Table of minimum direct gaps for crystals of space group C2 that contain carbon

This table contains calculated minimum direct gaps for 8 crystals of space group C2 that contain carbon. Method: HSE06@PBE. Program: GPAW. Structures: relaxed with PBE prior to the calculations reported here. The mean atomic mass follows directly from the formula of each crystal and is not a result of the calculations.

| crystal | minimum direct gap (eV) | mean atomic mass (u) |
|---|---|---|
| Si3Pb2C5 | 2.8 | 55.9 |
| SnCO4 | 4.1 | 32.5 |
| SiSn2CO8 | 4.3 | 33.8 |
| Na4ZrCO6 | 5.2 | 24.3 |
| Si2GeCO8 | 6.5 | 22.4 |
| GeC2O6 | 6.6 | 21.4 |
| NaYC2O6 | 6.8 | 23.2 |
| Si2CO6 | 8.1 | 18.2 |

- Across the table, the minimum direct gap ranges from 2.8 eV for Si3Pb2C5 to 8.1 eV for Si2CO6.
- Crystals with a higher mean atomic mass tend to have a smaller minimum direct gap.
- An exception is SiSn2CO8: its mean atomic mass is higher than that of SnCO4 (33.8 u against 32.5 u), but its minimum direct gap is larger (4.3 eV against 4.1 eV).